For each of 14 crystals of four elements, the volume per atom, shear modulus and bulk modulus were calculated using MACE-MPA-0 as implemented in MACE 0.3.16, and the results are collected in the following table.

| crystal | volume per atom (Å³) | shear modulus (GPa) | bulk modulus (GPa) |
|---|---|---|---|
| Si2GeSnO8 (Cmmm) | 9.5 | 142.4 | 231.40 |
| AlCoRuSn (P4mm) | 14.3 | 81.0 | 173.20 |
| ZrHfPb2O6 (P4/mmm) | 14.6 | 79.9 | 166.03 |
| TaNb3CO3 (R3m) | 11.2 | 74.0 | 264.85 |
| NiPd2RuSi4 (Pm) | 13.8 | 70.9 | 161.43 |
| LuYSi2O7 (C2/c) | 13.1 | 63.7 | 143.56 |
| Mn3Fe3GeSn (P-6m2) | 13.0 | 48.9 | 88.71 |
| GaInBi2O6 (R3) | 14.3 | 41.9 | 130.38 |
| YPbPO (P4/mmm) | 20.4 | 38.6 | 95.86 |
| Li4Mg4AsP3 (P-43m) | 18.4 | 37.9 | 58.94 |
| Zn4TeSeS2 (P3m1) | 23.3 | 22.9 | 54.38 |
| Cu2AgAuSn2 (P4/mmm) | 18.8 | 17.4 | 71.88 |
| CaCu2SnSe4 (I-4) | 26.5 | 9.7 | 46.45 |
| CsPbI2Cl (P4/mmm) | 47.6 | 7.0 | 17.28 |

- There is a general tendency for the volume per atom to decrease as the shear modulus increases.
- The trend does not hold for ZrHfPb2O6 and Mn3Fe3GeSn. The shear modulus is higher for ZrHfPb2O6 (79.9 GPa) than for Mn3Fe3GeSn (48.9 GPa), but the volume per atom of ZrHfPb2O6, 14.6 Å³, is larger than the 13.0 Å³ of Mn3Fe3GeSn.
- The volume per atom ranges from 9.5 Å³ for Si2GeSnO8 to 47.6 Å³ for CsPbI2Cl.
- Of the crystals listed, 3 contain lead. Their volume per atom averages 27.5 Å³, whereas the remaining crystals average 16.0 Å³.